The minimum optical phonon frequency and maximum zone-centre phonon frequency without LO shift given here for 10 crystals of space group P-4m2 are calculated values (PET-OMAD-S, UPET). Unlike the other columns, the mean atomic mass was derived from the formula.

| crystal | min. optical phonon at Γ (cm⁻¹) | max. phonon at Γ, no LO shift (cm⁻¹) | mean atomic mass (u) |
|---|---|---|---|
| Li3MgAl4 | 162.8 | 361.1 | 19.13 |
| ZrHfO4 | 99.5 | 638.0 | 55.62 |
| KTiCuN2 | 85.1 | 541.7 | 35.70 |
| Ga4SbP2N | 55.6 | 444.7 | 59.58 |
| ZnPbS2 | 47.3 | 282.3 | 84.17 |
| La2Pd3Pt3 | 28.8 | 201.4 | 147.79 |
| Ga3InSb2P6 | −25.3 | 369.1 | 62.78 |
| ZrHfSe4 | −49.1 | 235.5 | 97.60 |
| Sb2AsP | −53.8 | 202.0 | 87.35 |
| ZrHfS4 | −62.2 | 373.3 | 66.33 |

With 638.0 cm⁻¹, the maximum zone-centre phonon frequency without LO shift of ZrHfO4 is the highest in the set. With 201.4 cm⁻¹, that of La2Pd3Pt3 is the lowest. In general, the mean atomic mass is lower where the maximum zone-centre phonon frequency without LO shift is higher. Ga4SbP2N and Li3MgAl4 do not follow this trend. Ga4SbP2N has the higher maximum zone-centre phonon frequency without LO shift (444.7 cm⁻¹ against 361.1 cm⁻¹), but its mean atomic mass is higher (59.58 u against 19.13 u). In the series ZrHfO4 638.0 cm⁻¹, ZrHfS4 373.3 cm⁻¹, ZrHfSe4 235.5 cm⁻¹, one element is replaced by the next member down its group, and the maximum zone-centre phonon frequency without LO shift decreases at each step. In this table, a negative frequency represents an imaginary frequency, which shows that the structure is not stable in this configuration.